## Calculated change in volume per atom and distance to the site's neighbours of silver-doped crystals that contain copper

The table lists the change in volume per atom and distance to the site's neighbours of 8 silver-doped crystals that contain copper, all calculated with EAM in LAMMPS 22 Jul 2025.

```
crystal   crystal structure                      defect  change in volume (%)  mean distance to neighbours (Å)
CuAu                 P4/mmm  Ag-doped, cell of 32 atoms                 1.366                             2.79
CuPt7                 Fm-3m  Ag-doped, cell of 32 atoms                 0.974                             2.79
CuAu4                  R-3m  Ag-doped, cell of 35 atoms                -0.123                             2.88
NiCu                 P4/mmm  Ag-doped, cell of 32 atoms                 2.165                             2.60
Al4CuPt3                 R3  Ag-doped, cell of 32 atoms                 1.181                             2.69
Cu5Au2Pd             P4/mmm  Ag-doped, cell of 32 atoms                 0.233                             2.72
Cu                      fcc  Ag-doped, cell of 27 atoms                 2.033                             2.61
MgCu2           cubic Laves  Ag-doped, cell of 24 atoms                 1.848                             2.62
```

Where the change in volume per atom was larger, the distance to the site's neighbours was usually smaller. The tendency did not hold for Ag-doped CuAu and Ag-doped Cu5Au2Pd. Ag-doped CuAu had a change in volume per atom of 1.366 % and a distance to the site's neighbours of 2.79 Å, while Ag-doped Cu5Au2Pd had 0.233 % and 2.72 Å, so the larger change in volume per atom came with the larger distance to the site's neighbours.

The distance to the site's neighbours ranged from 2.60 Å for Ag-doped NiCu to 2.88 Å for Ag-doped CuAu4. The 3 crystals that contain gold had a mean distance to the site's neighbours of 2.80 Å, the others one of 2.66 Å.